## A table of crystals of space group Cmm2: volume per atom, estimated Vickers hardness and transverse speed of sound

For each of 6 crystals of space group Cmm2, the table gives the volume per atom, estimated Vickers hardness and transverse speed of sound, computed with GFN1-xTB using the tblite code.

| crystal | volume per atom (Å³) | estimated Vickers hardness (GPa) | transverse speed of sound (km/s) |
|---|---|---|---|
| Ga2In2AsP3 | 24.204 | 4.24 | 2.5 |
| Al2In2AsP3 | 23.704 | 3.50 | 2.4 |
| In4As3P | 27.671 | 2.32 | 1.7 |
| Si5Sn3 | 24.535 | 3.53 | 2.4 |
| Si5GeSn2 | 23.622 | 4.78 | 2.8 |
| Si21Ge2Sn | 23.635 | 4.83 | 3.6 |

For volume per atom, In4As3P sits at the upper end of the table with 27.671 Å³ and Si5GeSn2 at the lower end with 23.622 Å³. As a loose trend, the volume per atom is smaller in those crystals whose transverse speed of sound is higher. One pair that breaks the pattern is Ga2In2AsP3 and Al2In2AsP3. Although Ga2In2AsP3 has a higher transverse speed of sound (2.5 km/s, compared with 2.4 km/s for Al2In2AsP3), its volume per atom is larger (24.204 Å³, compared with 23.704 Å³).